Calculated ionisation energy and band gap of films that contain scandium

This table covers 7 films that contain scandium. For each, it gives the ionisation energy and band gap, calculated with HSE06 in the unnamed plane-wave code. We used structures relaxed with r2SCAN.

| crystal | crystal structure | film | ionisation energy (eV) | band gap (eV) |
|---|---|---|---|---|
| Sc2InN3(010) | Immm | 6.9 Å | 4.50 | 2.330 |
| ScGaCu2O4(11-20) | P-3m1 | 4.6 Å | 4.94 | 2.143 |
| Sc2GaN3(100) | Cmc2_1 | 5.4 Å | 3.67 | 1.885 |
| ScInCu2O4(11-20) | P-3m1 | 4.9 Å | 4.88 | 1.635 |
| Sc2BiP(11-20) | P6_3/mmc | 3.8 Å | 5.84 | 1.399 |
| ScInN2(11-20) | R-3m | 11.5 Å | 4.53 | 1.291 |
| YSc4N5(100) | C2/m | 18.8 Å | 4.28 | 1.155 |

The largest band gap in the table belongs to Sc2InN3(010) (2.330 eV). The smallest band gap belongs to YSc4N5(100) (1.155 eV). Band gap and ionisation energy vary without a clear pattern across the table.